Summary of computed formation energy, density and volume per atom for crystals of space group Pm

The following table contains the calculated formation energy, density and volume per atom for 17 crystals of space group Pm. All values were obtained with PBEsol in VASP.

```
crystal        formation energy (eV/atom)  density (g/cm³)  volume per atom (Å³)
Cs2Rb2IN                            −0.21             3.03                 52.74
Na10In2Se7S                         −0.97             3.39                 25.55
ZrHfTiVO8                           −3.06             3.78                 18.19
AlGaAsP                             −0.42             3.91                 21.51
Si3Ge11Sn2                           0.06             4.93                 23.61
Y6ZnSiN8                            −1.39             4.95                 15.49
Al3Ga5Sb6As2                        −0.14             4.98                 27.28
Mg3Zn5Cd2Te10                       −0.50             5.13                 30.78
AlGa5Sb6                            −0.12             5.33                 28.70
Ge4Te3S                             −0.12             5.91                 24.76
CoNi6PtSi8                          −0.62             7.10                 12.15
TiNb5Cr2C4                          −0.45             7.34                 12.52
Ni6PtIrSi8                          −0.63             7.97                 12.56
WMoSbAsP2                           −0.21             8.91                 16.72
Ni3PdRu4Si4                         −0.50             9.04                 12.23
NiPd3Pt4Si8                         −0.68             9.97                 14.40
Ta3CrCN3                            −0.96            13.27                 10.15
```

The largest volume per atom in the set belonged to Cs2Rb2IN, at 52.74 Å³, while Ta3CrCN3 had the smallest volume per atom, at 10.15 Å³. The volume per atom tended to be smaller where the density was higher, with some exceptions.

The trend was broken by AlGa5Sb6 and ZrHfTiVO8: although the density was higher for AlGa5Sb6 (5.33 g/cm³) than for ZrHfTiVO8 (3.78 g/cm³), the volume per atom of AlGa5Sb6 was larger, at 28.70 Å³ against 18.19 Å³. Despite taking up more volume per atom, AlGa5Sb6 is denser than ZrHfTiVO8. Its atoms weigh 92 u on average, compared with 41 u for ZrHfTiVO8, and this accounts for the difference. An additional deviation was observed between Mg3Zn5Cd2Te10 and AlGaAsP. Compared with AlGaAsP, Mg3Zn5Cd2Te10 showed a higher density (5.13 g/cm³ against 3.91 g/cm³), while its volume per atom was larger (30.78 Å³ against 21.51 Å³). Mg3Zn5Cd2Te10 has more volume per atom than AlGaAsP but is still denser. The reason is that its atoms are heavier on average, at 95 u compared with 51 u. The mean volume per atom was 12.84 Å³ among the 4 crystals that contain nickel and 23.69 Å³ among those that did not.